**Table of effective electron mass, density and lattice parameter a for crystals of space group I-43m**

The table gives calculated values for 10 crystals of space group I-43m. It shows the effective electron mass, density and lattice parameter a. We used r2SCAN in VASP 6.6.1 for all of them.

```
crystal   electron mass (mₑ)  density (g/cm³)  a (Å)
K3SbS4                   0.6            2.622   7.75
Na3AsSe4                 0.5            3.832   7.36
Na3VSe4                  0.8            3.666   7.34
Na3SbS4                  0.9            2.880   7.16
Na3TaS4                  1.3            3.445   7.14
Na3NbS4                  1.2            2.660   7.13
TaTl3O4                  0.5            8.803   6.87
Li3SbS4                  1.2            2.813   6.84
Cu3SbS4                  0.2            5.095   6.60
Na3SbO4                  0.4            3.982   5.97
```

The density and the effective electron mass tend to move in opposite directions. A crystal with a higher density usually has a smaller effective electron mass. Na3TaS4 and K3SbS4 go against this trend. The density of Na3TaS4 is higher (3.445 g/cm³ against 2.622 g/cm³). But its effective electron mass is larger (1.3 mₑ against 0.6 mₑ).